# Table of ionisation energy, band gap and electron affinity for films that contain sulfur

Listed here are 9 films that contain sulfur with their ionisation energy, band gap and electron affinity, calculated at the LDA level using GPAW. Before these calculations, I relaxed the crystal structures with HSE06.

```json
[
  {"crystal": "Ba2SrS3(001)", "crystal structure": "Immm", "film": "13.2 Å", "ionisation energy (eV)": 4.0, "band gap (eV)": 1.88, "electron affinity (eV)": 2.118},
  {"crystal": "AgSbS(100)", "crystal structure": "Pnma", "film": "6.2 Å", "ionisation energy (eV)": 4.9, "band gap (eV)": 0.40, "electron affinity (eV)": 4.532},
  {"crystal": "Bi2SO2(001)", "crystal structure": "Pnnm", "film": "7.6 Å", "ionisation energy (eV)": 5.0, "band gap (eV)": 1.57, "electron affinity (eV)": 3.447},
  {"crystal": "Cu2SiS3(110)", "crystal structure": "Cmc2_1", "film": "16.3 Å", "ionisation energy (eV)": 5.5, "band gap (eV)": 1.45, "electron affinity (eV)": 4.011},
  {"crystal": "BeAg2SnS4(100)", "crystal structure": "I-4", "film": "14.1 Å", "ionisation energy (eV)": 5.5, "band gap (eV)": 1.30, "electron affinity (eV)": 4.219},
  {"crystal": "Sc2TeS2(010)", "crystal structure": "Immm", "film": "12.6 Å", "ionisation energy (eV)": 5.7, "band gap (eV)": 1.03, "electron affinity (eV)": 4.625},
  {"crystal": "ZnAlPS(11-20)", "crystal structure": "R3m", "film": "5.7 Å", "ionisation energy (eV)": 5.8, "band gap (eV)": 1.14, "electron affinity (eV)": 4.660},
  {"crystal": "CdHgS2(100)", "crystal structure": "Pna2_1", "film": "14.3 Å", "ionisation energy (eV)": 5.9, "band gap (eV)": 0.70, "electron affinity (eV)": 5.241},
  {"crystal": "MgS(11-20)", "crystal structure": "wurtzite", "film": "18.1 Å", "ionisation energy (eV)": 6.7, "band gap (eV)": 3.16, "electron affinity (eV)": 3.564}
]
```

MgS(11-20) has the largest band gap in the table, at 3.16 eV, while AgSbS(100) has the smallest, at 0.40 eV. A larger electron affinity usually goes with a smaller band gap in this table. The tendency does not hold for ZnAlPS(11-20) and AgSbS(100). The electron affinity is 4.660 eV for ZnAlPS(11-20) and 4.532 eV for AgSbS(100), so it is larger for ZnAlPS(11-20), whereas the band gap of ZnAlPS(11-20) (1.14 eV) is larger than that of AgSbS(100) (0.40 eV).